### Volume per atom, density and minimum direct gap of crystals that contain bromine

This table brings together 6 crystals that contain bromine and reports their volume per atom, density and minimum direct gap, which we compute with rVV10 in Quantum ESPRESSO.

| crystal | structure | volume per atom (Å³) | density (g/cm³) | minimum direct gap (eV) |
|---|---|---|---|---|
| SnAs2H22C16Br6F2 | P-1 | 13.5 | 2.5 | 1.562 |
| SnH22C16Br6N2F2 | P-1 | 12.2 | 2.4 | 1.758 |
| ZrBrN | Pmmn | 21.8 | 4.7 | 1.823 |
| PbBr2 | CdI2 type | 35.1 | 5.8 | 2.187 |
| PbBr2 | P6_3mc | 35.4 | 5.7 | 2.245 |
| PbBr2 | R-3m | 35.4 | 5.7 | 2.251 |

On the whole, the minimum direct gap grows with the volume per atom: where the volume per atom is larger, the minimum direct gap is mostly larger too. Compare SnAs2H22C16Br6F2 with SnH22C16Br6N2F2: the volume per atom of SnAs2H22C16Br6F2, 13.5 Å³, exceeds that of SnH22C16Br6N2F2, 12.2 Å³, yet the minimum direct gap of SnAs2H22C16Br6F2, 1.562 eV, is smaller than the 1.758 eV of SnH22C16Br6N2F2. The 3 crystals that contain lead have a mean volume per atom of 35.3 Å³, the others one of 15.8 Å³.